We calculated band gap and effective electron mass for 12 crystals of two elements. The method was GLLB-SC. The program was GPAW. The results are listed below. The input structures had been relaxed with r2SCAN. The mean atomic mass is derived from the formula, not from the calculations.

```
crystal,structure,band gap (eV),mean atomic mass (u),electron mass (mₑ)
SiO2,P6_422,9.83,20.0,0.6
Ta2O5,Pbam,5.43,63.1,0.9
Sn3N4,P31c,1.43,58.9,0.1
ZnTe,zinc blende,1.96,96.5,0.1
BaS,rock salt,4.55,84.7,0.5
Cs2Te3,Cmc2_1,1.33,129.7,0.4
RbBr,rock salt,8.43,82.7,0.4
OsSb2,Pnnm,0.45,144.6,0.6
BeF2,P6_222,14.60,15.7,0.7
LiF,rock salt,15.18,13.0,0.9
V2O5,Pbam,2.51,26.0,1.2
MgS,rock salt,5.39,28.2,0.4
```

Where the band gap is larger, the mean atomic mass is usually lower. RbBr and V2O5 are one exception to this. The band gap of RbBr is larger (8.43 eV against 2.51 eV). Its mean atomic mass is higher (82.7 u against 26.0 u). The band gap ranges from 0.45 eV for OsSb2 to 15.18 eV for LiF.